We ran PBE calculations in VASP 6.6.1 for 8 crystals that contain lutetium. The table shows the resulting band gap and volume per atom.

| crystal | band gap (eV) | volume per atom (Å³) |
|---|---|---|
| Lu2Ge2O7 (Fd-3m) | 3.244 | 10.979 |
| LuIn2N3 (Immm) | 0.227 | 13.309 |
| LuY3N4 (Pm-3m) | 0.216 | 14.421 |
| LuN (P6_3/mmc) | 0.803 | 15.753 |
| Lu2Ga8Pd (P4/mmm) | 0.000 | 18.626 |
| LuPdGe (P6_3mc) | 0.000 | 19.262 |
| CaLuAl4Ge4 (P2/m) | 0.000 | 21.064 |
| LuMgHg2 (Heusler) | 0.000 | 22.327 |

A larger band gap mostly goes with a smaller volume per atom here. An example against the trend: LuN has a band gap of 0.803 eV, LuIn2N3 one of 0.227 eV. The volume per atom of LuN is 15.753 Å³, which is larger than 13.309 Å³ for LuIn2N3.

PBE tends to give band gaps that are too small compared with measurements.